## Films with (100) faces, calculated minimum direct gap, electron affinity and ionisation energy

This record gives calculated minimum direct gap, electron affinity and ionisation energy for 12 films with (100) faces. The calculations were run in GPAW with HSE06@PBE. All calculations used structures previously relaxed at the LDA level.

\begin{tabular}{lrrrrr}
\hline
crystal & crystal structure & film & minimum direct gap (eV) & electron affinity (eV) & ionisation energy (eV) \\
\hline
Ag2Se(100) & Cmcm & 9.0 Å & 1.37 & 4.6 & 5.96 \\
GaAlP2(100) & P-4m2 & 13.4 Å & 2.13 & 4.3 & 5.96 \\
B3PN2(100) & Imm2 & 5.5 Å & 3.01 & 3.8 & 6.53 \\
Cd2SeS(100) & Pmn2\_1 & 4.2 Å & 3.16 & 3.4 & 6.56 \\
LiAgS(100) & Cmcm & 4.5 Å & 3.54 & 2.9 & 6.28 \\
Ga2O3(100) & C2/m & 17.7 Å & 4.21 & 4.1 & 8.31 \\
PbClF(100) & P4/nmm & 10.0 Å & 4.61 & 2.5 & 6.94 \\
AlGaO3(100) & C2/m & 17.3 Å & 5.20 & 2.9 & 8.10 \\
ZrO2(100) & P4\_2/nmc & 10.7 Å & 5.41 & 1.4 & 6.80 \\
HfO2(100) & P4\_2/nmc & 14.1 Å & 5.43 & 1.5 & 6.84 \\
RbGaF4(100) & I-4m2 & 7.4 Å & 7.47 & 3.1 & 10.50 \\
SiO2(100) & P4\_12\_12 & 4.9 Å & 7.78 & 2.2 & 9.91 \\
\hline
\end{tabular}

Crystals with a higher ionisation energy generally had a larger minimum direct gap as well. Ga2O3(100) and ZrO2(100) went against this trend. Ga2O3(100) had the higher ionisation energy of the two (8.31 eV against 6.80 eV), yet its minimum direct gap was smaller: 4.21 eV against 5.41 eV. Another departure from the tendency was recorded for AlGaO3(100) against HfO2(100). Although AlGaO3(100) had the higher ionisation energy of the two (8.10 eV versus 6.84 eV), its minimum direct gap was smaller than that of HfO2(100) (5.20 eV versus 5.43 eV).